**Calculated work function, maximum atomic spin moment and mean nearest-neighbour distance of films with (100) faces that contain platinum**

Calculated values of work function, maximum atomic spin moment and mean nearest-neighbour distance are tabulated for 9 films with (100) faces that contain platinum. The method is PBE and the program VASP.

| crystal | crystal structure | film | work function (eV) | max. spin moment of an atom (μB) | mean nearest-neighbour distance (Å) |
|---|---|---|---|---|---|
| PtRuO4(100) | Cmmm | 6.4 Å | 6.3 | 0.62 | 1.960 |
| Ni5Pt(100) | Cmmm | 7.2 Å | 5.0 | 0.75 | 2.455 |
| Ni2Pt(100) | Immm | 5.3 Å | 4.8 | 0.85 | 2.499 |
| Ni4Pt3(100) | C2/m | 5.3 Å | 5.2 | 0.87 | 2.513 |
| Ni3Pt2(100) | C2/m | 3.7 Å | 5.3 | 0.87 | 2.532 |
| NiPdPt2(100) | – | 9 Å, Ni at the surface | 5.4 | 0.96 | 2.666 |
| Fe3Ni2Pt(100) | Cmmm | 3.7 Å | 4.7 | 2.99 | 2.444 |
| FeNiPt(100) | Imm2 | 4.0 Å | 4.7 | 3.09 | 2.468 |
| SmPtSi3(100) | I4mm | 4.3 Å | 4.3 | 5.43 | 2.576 |

- Of all the entries, PtRuO4(100) has the largest work function, at 6.3 eV. The smallest is that of SmPtSi3(100), at 4.3 eV.
- The maximum atomic spin moment tends to fall as the work function rises.
- The tendency does not hold for NiPdPt2(100) and Ni5Pt(100). Although NiPdPt2(100) has the larger work function of the two (5.4 eV, 5.0 eV), its maximum atomic spin moment of 0.96 μB is larger than the 0.75 μB of Ni5Pt(100).